# Calculated mean nearest-neighbour distance and surface energy for films with (10-10) faces that contain sulfur

Below are the mean nearest-neighbour distance and surface energy of 11 films with (10-10) faces that contain sulfur. Each value comes from a PET-OMat-S calculation carried out in UPET.

```
crystal         crystal structure    film  mean nearest-neighbour distance (Å)  surface energy (J/m²)
LiNbS2(10-10)            P6_3/mmc   8.7 Å                                 2.47                   1.28
ZrS(10-10)              NiAs type   5.8 Å                                 2.60                   0.95
NbS(10-10)              NiAs type   8.5 Å                                 2.47                   0.82
ZnS(10-10)                 P6_3mc  11.1 Å                                 2.27                   0.74
LiTiS2(10-10)               P-3m1   5.9 Å                                 2.41                   0.56
TiFeS2(10-10)               P-3m1   8.7 Å                                 2.35                   0.52
KBiS2(10-10)                 R-3m   4.8 Å                                 2.69                   0.34
CdS(10-10)               wurtzite  18.2 Å                                 2.53                   0.32
BaTaS3(10-10)            P6_3/mmc   6.0 Å                                 2.62                   0.19
CdPbSeS(10-10)             P6_3mc  10.7 Å                                 2.68                   0.13
Al2S3(10-10)                 R-3c   3.5 Å                                 2.29                   0.09
```

Of the crystals in the table, LiNbS2(10-10) has the highest surface energy, at 1.28 J/m², while Al2S3(10-10) has the lowest, at 0.09 J/m². Sorting the crystals by mean nearest-neighbour distance leaves their surface energy without any recognisable pattern.